For 9 crystals of the CdI2 type, the Fermi velocities were calculated at the LDA level using PySCF. The results are collected in the following table. Before the calculations, each structure was relaxed using PBE+D3(BJ). The mean atomic mass is not a result of the calculations. It follows directly from the chemical formula.

| crystal | mean Fermi velocity (×10⁵ m/s) | mean atomic mass (u) |
|---|---|---|
| SnTe2 | 9.38 | 125 |
| ZrTe2 | 5.43 | 115 |
| HfTe2 | 5.23 | 145 |
| NbSe2 | 5.16 | 84 |
| RhSe2 | 5.05 | 87 |
| NbS2 | 4.81 | 52 |
| MoSe2 | 3.86 | 85 |
| RuS2 | 2.33 | 55 |
| CrBr2 | 1.43 | 71 |

The highest Fermi velocity in the table belongs to SnTe2, with 9.38 ×10⁵ m/s. The lowest belongs to CrBr2, with 1.43 ×10⁵ m/s. Crystals with a higher mean atomic mass tend to have a higher Fermi velocity as well. The trend does not hold for every pair. CrBr2 has the higher mean atomic mass (71 u against 52 u), yet its Fermi velocity is lower than that of NbS2 (1.43 ×10⁵ m/s against 4.81 ×10⁵ m/s). Of the crystals in the table, 3 contain tellurium. Their mean Fermi velocity is 6.68 ×10⁵ m/s, against 3.77 ×10⁵ m/s for the others.